The table below lists the volume per atom, formation energy, density and density of states near the Fermi level of 14 crystals of four elements, calculated with PBE in VASP.

<table>
<tr><th>crystal</th><th>volume per atom (Å³)</th><th>formation energy (eV/atom)</th><th>density (g/cm³)</th><th>DOS within 0.2 eV of the Fermi level (states/eV per atom)</th></tr>
<tr><td>CaHfPN (R3m)</td><td>16.65</td><td>-1.28</td><td>6.573</td><td>0.16</td></tr>
<tr><td>Sc2TaSbN4 (P-6m2)</td><td>11.97</td><td>-0.99</td><td>7.781</td><td>0.22</td></tr>
<tr><td>BaAl2SnO6 (P4/mmm)</td><td>11.05</td><td>-2.22</td><td>6.100</td><td>0.24</td></tr>
<tr><td>Zn2SnSbP (P4mm)</td><td>25.21</td><td>0.11</td><td>5.299</td><td>0.33</td></tr>
<tr><td>Zn2CdSbP (P4mm)</td><td>23.57</td><td>0.07</td><td>5.578</td><td>0.37</td></tr>
<tr><td>CaPd2AsP (P4mm)</td><td>18.44</td><td>-0.76</td><td>6.462</td><td>0.38</td></tr>
<tr><td>Al3NiPtRh (P4mm)</td><td>13.47</td><td>-0.88</td><td>8.991</td><td>0.38</td></tr>
<tr><td>TiNb2MoN4 (P3m1)</td><td>10.44</td><td>-1.02</td><td>7.667</td><td>0.39</td></tr>
<tr><td>TiMoCN (R3m)</td><td>10.09</td><td>-0.75</td><td>6.988</td><td>0.40</td></tr>
<tr><td>ZnGaHgBi2 (P2/m)</td><td>28.99</td><td>0.16</td><td>8.635</td><td>0.44</td></tr>
<tr><td>NiPdBiSb (P3m1)</td><td>20.48</td><td>-0.24</td><td>10.053</td><td>0.59</td></tr>
<tr><td>AlNiCuIr (R3m)</td><td>12.76</td><td>-0.21</td><td>11.108</td><td>0.76</td></tr>
<tr><td>Y2MgAg2Sn (P3m1)</td><td>24.18</td><td>-0.38</td><td>6.141</td><td>0.86</td></tr>
<tr><td>TiNbCoSi2 (I-4m2)</td><td>14.60</td><td>-0.34</td><td>5.820</td><td>0.98</td></tr>
</table>

In most cases, the crystals with the higher formation energy also showed the larger volume per atom. TiMoCN and CaHfPN went against this trend. TiMoCN had the higher formation energy of the two (-0.75 eV/atom against -1.28 eV/atom), yet its volume per atom was smaller: 10.09 Å³ against 16.65 Å³.